Crystals that contain platinum: Drude plasma energy, bulk modulus and maximum atomic spin moment

This log entry collects the Drude plasma energy, bulk modulus and maximum atomic spin moment of 7 crystals that contain platinum, calculated at the PBE level in VASP.

| crystal | Drude plasma energy (eV) | bulk modulus (GPa) | max. spin moment of an atom (μB) |
|---|---|---|---|
| AlCoAgPt (P4mm) | 4.7 | 131 | 1.1 |
| Fe2PdPt (P4/mmm) | 6.2 | 184 | 2.9 |
| FePt3 (Cu3Au type) | 5.7 | 228 | 3.2 |
| Mn2NiPt (I4/mmm) | 5.5 | 151 | 3.7 |
| MnPt3 (Cu3Au type) | 5.9 | 217 | 3.8 |
| MnPtAs (half-Heusler) | 4.1 | 121 | 3.8 |
| MnPtSb (half-Heusler) | 4.7 | 110 | 3.9 |

Set side by side, bulk modulus and Drude plasma energy mostly move in the same direction, a higher bulk modulus going with a higher Drude plasma energy. Not every pair follows the tendency. The bulk modulus of FePt3 is higher than that of Fe2PdPt (228 GPa versus 184 GPa), while its Drude plasma energy of 5.7 eV is lower than the 6.2 eV of Fe2PdPt. Looking down the bulk modulus column, the values run from 110 GPa for MnPtSb to 228 GPa for FePt3.